**Effective electron mass, density, volume per atom and band gap of crystals that contain oxygen**

The table below lists the effective electron mass, density, volume per atom and band gap of 9 crystals that contain oxygen. All values were calculated with PBEsol in VASP.

| crystal | structure | electron mass (mₑ) | density (g/cm³) | volume per atom (Å³) | band gap (eV) |
|---|---|---|---|---|---|
| LuBi2ClO4 | P4/mmm | 0.25 | 8.9 | 16.07 | 1.09 |
| SrLi2Nb2O7 | I4/mmm | 0.40 | 4.7 | 11.68 | 1.55 |
| Cs3TaNb2O9 | Cmmm | 0.39 | 7.3 | 13.77 | 1.44 |
| BaSrZrHfO6 | R-3m | 0.48 | 6.9 | 14.24 | 3.36 |
| NbSn2BiO6 | Pmm2 | 0.66 | 6.5 | 16.29 | 1.59 |
| HgSO4 | F-43m | 0.44 | 3.3 | 24.82 | 1.74 |
| YScBi2O6 | R3 | 1.21 | 7.4 | 14.58 | 2.44 |
| HfSiSnO6 | P2 | 0.83 | 3.9 | 19.99 | 3.48 |
| NaAlSiO4 | P6_3 | 0.50 | 2.4 | 14.06 | 4.06 |

On the whole, the effective electron mass increased with the band gap, so that crystals with a larger band gap mostly had a larger effective electron mass. A comparison of NaAlSiO4 and YScBi2O6 gave a contrary result: NaAlSiO4 had a larger band gap (4.06 eV, against 2.44 eV for YScBi2O6), but its effective electron mass was smaller (0.50 mₑ, against 1.21 mₑ). Of the crystals in the table, NaAlSiO4 had the largest band gap, at 4.06 eV, and LuBi2ClO4 the smallest, at 1.09 eV.